This table holds calculated change in volume per atom, density of states near the Fermi level and distance to the site's neighbours for 11 point defects in crystals that contain carbon, obtained with PBEsol in Quantum ESPRESSO.

| crystal | crystal structure | defect | change in volume (%) | DOS within 0.4 eV of the Fermi level (states/eV per atom) | mean distance to neighbours (Å) |
|---|---|---|---|---|---|
| HfTiC | Cmmm | V-doped, cell of 24 atoms | -1.059 | 0.59 | 2.0536 |
| Zr4Hf3C2N5 | I4mm | 20% O | -0.032 | 0.30 | 2.2986 |
| ZrTaAlC | P-6m2 | 25% Hf | -0.567 | 0.34 | 2.2327 |
| WSiC2 | P3m1 | As-doped, −0.5% biaxial strain in the (0001) plane, cell of 32 atoms | 1.858 | 0.32 | 2.2513 |
| Hf4CN2 | I-4m2 | O-doped, cell of 35 atoms | 0.016 | 0.48 | 2.3144 |
| Ti3InC | Pm-3m | 16.7% Ta | 1.149 | 0.75 | 2.1556 |
| NbSiC2 | P3m1 | Y-doped, cell of 36 atoms | 1.954 | 0.35 | 2.3067 |
| Si5C | C2/m | 10% B | -8.117 | 0.15 | 1.7183 |
| HfNbCN | R3m | Si-doped, +1.5% biaxial strain in the (0001) plane, cell of 28 atoms | 2.092 | 0.33 | 2.4499 |
| HfC | I4/mmm | 6.25% P, +1% biaxial strain in the (001) plane | 1.207 | 0.16 | 2.4406 |
| Hf6C5N | C2/m | 16.7% Zr | 0.635 | 0.15 | 2.3126 |

On the whole, the distance to the site's neighbours rose with the change in volume per atom, though not in every case. As-doped WSiC2 and O-doped Hf4CN2 went against this. As-doped WSiC2 had the larger change in volume per atom, 1.858 % against 0.016 %, but its distance to the site's neighbours, 2.2513 Å, was smaller than the 2.3144 Å of O-doped Hf4CN2.